The table lists the density of states near the Fermi level and work function of 9 films with (010) faces. All values were calculated with LDA in SIESTA 5.4.2. The crystal structures had been relaxed with PBE before these calculations.

| crystal | crystal structure | film | DOS within 0.2 eV of the Fermi level (states/eV per atom) | work function (eV) |
|---|---|---|---|---|
| VBiN2F2(010) | Cmmm | 3.8 Å | 0.71 | 5.31 |
| NiPtSi2(010) | Pmc2_1 | 17.6 Å | 0.44 | 4.87 |
| Ta2AsP(010) | Imm2 | 5.1 Å | 0.79 | 4.59 |
| TiVSi4(010) | P2_1/m | 7.1 Å | 0.55 | 4.54 |
| TaMo(010) | Cmmm | 14.0 Å | 0.78 | 4.48 |
| TiTa3(010) | Cmmm | 7.0 Å | 1.65 | 4.43 |
| CoNiB(010) | Ima2 | 9.9 Å | 1.02 | 4.21 |
| Zr2SiGe(010) | P2_1/m | 7.7 Å | 0.52 | 3.52 |
| Hf4CN(010) | Cmmm | 15.2 Å | 0.64 | 3.00 |

The work function does not follow the density of states near the Fermi level in any clear way in this table. The work function ranges from 3.00 eV for Hf4CN(010) to 5.31 eV for VBiN2F2(010).